Crystals of space group P2_1/c and their calculated volume per atom, Poisson's ratio, Debye temperature and shear modulus

Let's start with the table. It holds the volume per atom, Poisson's ratio, Debye temperature and shear modulus of 14 crystals of space group P2_1/c, all computed with SevenNet-0 in SevenNet 0.13.0.

| crystal | volume per atom (Å³) | Poisson's ratio | elastic Debye temperature (K) | shear modulus (GPa) |
|---|---|---|---|---|
| MgPdTe4 | 27.055 | 0.4141 | 121.46 | 7.7 |
| LuScAl2Se6 | 23.684 | 0.3238 | 240.41 | 22.5 |
| LuScAl2S6 | 20.225 | 0.3143 | 340.05 | 29.6 |
| BiSbO4 | 15.294 | 0.3263 | 282.73 | 31.6 |
| Na2CuGe2O6 | 14.855 | 0.2932 | 298.11 | 17.3 |
| Rh2SiGe | 14.770 | 0.3860 | 266.68 | 32.6 |
| CdGeN2 | 14.460 | 0.3363 | 357.03 | 41.5 |
| Sr2HfNbO6 | 13.724 | 0.3319 | 412.12 | 57.3 |
| HfNbO4 | 12.555 | 0.3628 | 416.15 | 61.5 |
| TaNbO4 | 12.153 | 0.3582 | 429.06 | 66.7 |
| ScTaO4 | 12.021 | 0.3189 | 465.20 | 68.2 |
| Na2TaSbO6 | 11.937 | 0.2092 | 549.32 | 90.1 |
| TiTaO4 | 11.543 | 0.3333 | 480.00 | 74.1 |
| Y2TiNiO6 | 11.485 | 0.3079 | 517.07 | 67.5 |

If you scan the shear modulus column, the top value belongs to Na2TaSbO6 with 90.1 GPa and the bottom value to MgPdTe4 with 7.7 GPa. The shear modulus and the volume per atom mostly pull in opposite directions here. Where the shear modulus is higher, the volume per atom is usually smaller. LuScAl2S6 and Na2CuGe2O6 go against the trend. LuScAl2S6 has the higher shear modulus of the two (29.6 GPa versus 17.3 GPa), but its volume per atom of 20.225 Å³ is larger than the 14.855 Å³ we get for Na2CuGe2O6. Averaged over the 4 crystals that contain tantalum, the shear modulus is 74.8 GPa. Over the remaining crystals it is 36.9 GPa.